Below are the band gap, mean nearest-neighbour distance and formation energy for 8 crystals that contain indium. All values are my own calculations, done with r2SCAN in VASP.

```
crystal          band gap (eV)  mean nearest-neighbour distance (Å)  formation energy (eV/atom)
InAg4Bi (P-6m2)          0.000                                2.838                      0.1157
GaIn3Tl4C6 (Pm)          0.000                                2.202                      1.1743
AlGa2In3P6 (Pm)          1.579                                2.408                     −0.4647
AlInSe2 (Pmmn)           0.333                                2.613                     −0.6583
InCuO (P4_322)           0.000                                1.999                     −0.5299
In5As3N2 (C2)            0.000                                2.324                     −0.1802
In5Ag4Sn3 (Cm)           0.000                                2.933                      0.0251
Sc4InN5 (C2/m)           1.108                                2.232                     −1.7415
```

Of all entries, GaIn3Tl4C6 comes out with the highest formation energy (1.1743 eV/atom). The lowest formation energy is that of Sc4InN5, at −1.7415 eV/atom. On the whole, the band gap is smaller where the formation energy is higher. An exception is AlGa2In3P6: its formation energy is higher than that of AlInSe2 (−0.4647 eV/atom against −0.6583 eV/atom), yet its band gap is larger (1.579 eV against 0.333 eV).